The table contains 12 crystals that contain arsenic together with their mean nearest-neighbour distances, which were calculated with PBE in CP2K. No calculation was needed for the mean atomic mass, as it was obtained from the formula of each crystal.

| crystal | mean nearest-neighbour distance (Å) | mean atomic mass (u) |
|---|---|---|
| KAsF6 (R-3) | 1.9378 | 29 |
| LiCdAsO4 (I-4) | 1.8433 | 37 |
| TiNbAsC (R3m) | 2.3138 | 57 |
| Al4Sb3As (P-43m) | 2.5993 | 69 |
| SrAu2As2 (P4/nmm) | 2.7939 | 126 |
| RbCd2AsTe (I-4m2) | 2.9022 | 103 |
| Ga3SbAs2 (P3m1) | 2.5260 | 80 |
| Ga2AsP (P-4m2) | 2.4262 | 61 |
| AlSb3As2P2 (Pm) | 2.5617 | 76 |
| AlGa2As3 (Imm2) | 2.4893 | 65 |
| AlIn2As3 (Imm2) | 2.5501 | 80 |
| CaAgAs (P6_3/mmc) | 2.8189 | 74 |

At the top end, the mean nearest-neighbour distance of RbCd2AsTe was 2.9022 Å. At the bottom end was LiCdAsO4, with a mean nearest-neighbour distance of 1.8433 Å. When the crystals were compared, those with a larger mean nearest-neighbour distance mostly also had a higher mean atomic mass. This did not hold for Al4Sb3As and Ga3SbAs2. The mean nearest-neighbour distance of Al4Sb3As was larger, 2.5993 Å against 2.5260 Å, yet its mean atomic mass was lower, 69 u against 80 u. For SrAu2As2 and CaAgAs, the mean nearest-neighbour distance was nearly equal, 2.7939 Å against 2.8189 Å, yet the mean atomic mass differed clearly, 126 u against 74 u.